The table below gives the surface energy and band gap of 11 films that contain tellurium. All values come from LDA calculations carried out in SIESTA.

| crystal | crystal structure | film | surface energy (J/m²) | band gap (eV) |
|---|---|---|---|---|
| Zn2CdHg3Te6(010) | Cm | 6.7 Å | 0.4 | 1.937 |
| GeTe(11-20) | R3m | 16.9 Å | 0.5 | 0.642 |
| NiPtTe2(11-20) | R3m | 7.8 Å | 1.0 | 0.000 |
| Pb2TeSe(11-20) | R-3m | 6.7 Å | 0.7 | 0.000 |
| LiTeH(110) | Pmc2_1 | 11.2 Å | 0.2 | 1.972 |
| Ge2TeS(11-20) | R3m | 4.0 Å | 0.4 | 0.876 |
| GeSb2Te4(10-11) | R-3m | 3.7 Å | 0.6 | 0.000 |
| CaTe(110) | rock salt | 11.1 Å | 0.8 | 1.234 |
| ZnTe(110) | zinc blende | 13.1 Å | 0.5 | 1.830 |
| ZnCd2Te2S(010) | Imm2 | 6.5 Å | 0.5 | 1.025 |
| Zn2TeSe(11-20) | R3m | 4.1 Å | 0.4 | 2.651 |

For the surface energy, NiPtTe2(11-20) marks the upper end of the table at 1.0 J/m², and LiTeH(110) marks the lower end at 0.2 J/m². As a rule, though not without exception, the crystals with the larger band gap show the lower surface energy. One exception concerns CaTe(110) and GeTe(11-20): CaTe(110) has the larger band gap, 1.234 eV compared with 0.642 eV, but its surface energy, 0.8 J/m², is higher than the 0.5 J/m² of GeTe(11-20). Another exception involves ZnTe(110) and Ge2TeS(11-20). Although ZnTe(110) has the larger band gap of the two, 1.830 eV compared with 0.876 eV, its surface energy (0.5 J/m²) is higher than that of Ge2TeS(11-20) (0.4 J/m²).